## Table of band gap and lattice parameter a for crystals with the rock-salt structure

The table below gives the band gap and lattice parameter a of 16 crystals with the rock-salt structure, which I calculated with LDA in VASP 6.6.1. Note on the table: the mean atomic mass is taken from the formula and is not a calculated quantity.

| crystal | band gap (eV) | a (Å) | mean atomic mass (u) |
|---|---|---|---|
| AlN | 4.80 | 4.01 | 20.5 |
| CdO | 0.00 | 4.64 | 64.2 |
| LiCl | 6.51 | 4.96 | 21.2 |
| MgSe | 1.70 | 5.38 | 51.6 |
| PtSb | 0.00 | 5.44 | 158.4 |
| NaCl | 5.08 | 5.47 | 29.2 |
| YSe | 0.00 | 5.65 | 83.9 |
| LaS | 0.00 | 5.77 | 85.5 |
| PbS | 0.04 | 5.85 | 119.6 |
| InSb | 0.00 | 5.98 | 118.3 |
| PbSe | 0.02 | 6.04 | 143.1 |
| YSb | 0.00 | 6.06 | 105.3 |
| KCl | 5.11 | 6.08 | 37.3 |
| NaI | 3.63 | 6.26 | 74.9 |
| RbCl | 4.80 | 6.38 | 60.5 |
| CsI | 3.83 | 7.47 | 129.9 |

Crystals with a higher mean atomic mass mostly have a smaller band gap. CsI and CdO go against this: CsI has the higher mean atomic mass of the two (129.9 u against 64.2 u), yet its band gap is larger (3.83 eV against 0.00 eV). Mean band gap: 5.38 eV for the 4 crystals that contain chlorine, 1.17 eV for the rest. Replacing one element by the next in its group does not shift the band gap consistently (LiCl 6.51 eV, NaCl 5.08 eV, KCl 5.11 eV, RbCl 4.80 eV).